## Values of mean nearest-neighbour distance and density for a set of crystals that contain tin

For 10 crystals that contain tin, the mean nearest-neighbour distance and density were calculated with MS2 in VASP 6.6.1. The values are given below. Unlike the other columns, the mean atomic mass needs no calculation. The formula gives it.

```
crystal            structure  mean nearest-neighbour distance (Å)  mean atomic mass (u)  density (g/cm³)
SiGe2Sn                  R3m                               2.4625                 73.01              4.9
Si4GeSn2C5                Pm                               1.9827                 40.20              5.1
GeSn2Pb3                Imm2                               2.7952                155.27              7.2
InAg6Sn                Fm-3m                               2.9402                110.09             10.2
SnSe               rock salt                               2.9866                 98.84              6.2
InCu6Sn                Fm-3m                               2.6717                 76.85              9.5
Nb6InSn                 Pm-3                               2.6913                 98.87              8.9
SnPb                   I-4m2                               3.1142                162.95              9.4
SiSn5N8                   Pm                               1.9492                 52.41              5.7
BaSnO3      cubic perovskite                               2.2406                 60.81              7.1
```

In this set, SnPb has the largest mean nearest-neighbour distance: 3.1142 Å. SiSn5N8 lies at the other end, with 1.9492 Å. There is a trend here. As the mean nearest-neighbour distance goes up, the mean atomic mass tends to go up too. Expect some exceptions. Here is a case that breaks the rule. SnSe has a mean nearest-neighbour distance of 2.9866 Å, GeSn2Pb3 one of 2.7952 Å. So the mean nearest-neighbour distance is larger for SnSe. Its mean atomic mass is 98.84 u, though, and that is lower than 155.27 u for GeSn2Pb3.